Computed formation energy and lattice parameter a for crystals of space group I-42m

The formation energy and lattice parameter a of 11 crystals of space group I-42m are given below. Each value is a calculated result. The calculations used SOGGA in VASP.

| crystal | formation energy (eV/atom) | a (Å) |
|---|---|---|
| Cu2HgSnS4 | -0.3177 | 5.5160 |
| CdCu2SnTe4 | -0.1346 | 6.1733 |
| CaCu2GeSe4 | -0.5662 | 6.1309 |
| CoCu2GeSe4 | -0.1439 | 5.4686 |
| Li2HgPbTe4 | -0.3231 | 6.4160 |
| CdCu2SnSe4 | -0.3108 | 5.7907 |
| Cu2HgSnSe4 | -0.2349 | 5.7995 |
| ZnCu2GeSe4 | -0.3074 | 5.5391 |
| Cu2HgPbTe4 | -0.0325 | 6.2035 |
| Mg2GaAgSe4 | -0.7518 | 5.9369 |
| Mg2AlCuSe4 | -0.8233 | 5.7131 |

Of all crystals here, Li2HgPbTe4 has the largest lattice parameter a. Its value is 6.4160 Å. The smallest lattice parameter a is that of CoCu2GeSe4, at 5.4686 Å. Knowing the lattice parameter a does not help to predict the formation energy for these crystals. These results do not tell us whether every crystal here can be made. Some of them exist only on paper.